# Maximum shift of a host atom, density of states near the Fermi level, maximum atomic spin moment and outward shift of the neighbours of point defects in crystals that contain silicon: calculated values

For 7 point defects in crystals that contain silicon, the maximum shift of a host atom, density of states near the Fermi level, maximum atomic spin moment and outward shift of the neighbours were computed at the PBEsol level with the unnamed plane-wave code. The values are given in the table.

```
crystal,crystal structure,defect,max. shift of a host atom (Å),DOS within 0.4 eV of the Fermi level (states/eV per atom),max. spin moment of an atom (μB),mean outward shift of neighbours (Å)
CoPtSi2,Pmn2_1,"Co-on-Si antisite (site 1 of 2), cell of 32 atoms",0.15,0.406,1.837,0.012
CoNi3Si4,Pm,"Co-on-Si antisite (site 1 of 4), cell of 32 atoms",0.17,0.417,1.605,0.022
Mn2GaCo4Si,R-3m,"Mn-on-Si antisite, cell of 32 atoms",0.03,0.497,2.712,0.019
CoRuSi2,P2_1,"Co vacancy, cell of 31 atoms",0.15,0.531,0.587,-0.037
MnPd5Si,P4/mmm,"Mn-on-Si antisite, cell of 28 atoms",0.05,0.568,3.848,0.053
HfCoNiSi2,I-4m2,"Ni vacancy, cell of 24 atoms",0.31,0.596,0.000,-0.308
CrCo3Si4,R3,"Co vacancy, cell of 31 atoms",0.15,0.750,0.702,-0.037
```

Crystals with a larger maximum atomic spin moment mostly showed a larger outward shift of the neighbours as well. One deviation concerned the Co-on-Si antisite in CoPtSi2 and the Co-on-Si antisite in CoNi3Si4. Although the Co-on-Si antisite in CoPtSi2 had the larger maximum atomic spin moment, with 1.837 μB against 1.605 μB, its outward shift of the neighbours (0.012 Å) was smaller than that of the Co-on-Si antisite in CoNi3Si4 (0.022 Å). The maximum atomic spin moment ranged from 0.000 μB for the Ni vacancy in HfCoNiSi2 to 3.848 μB for the Mn-on-Si antisite in MnPd5Si.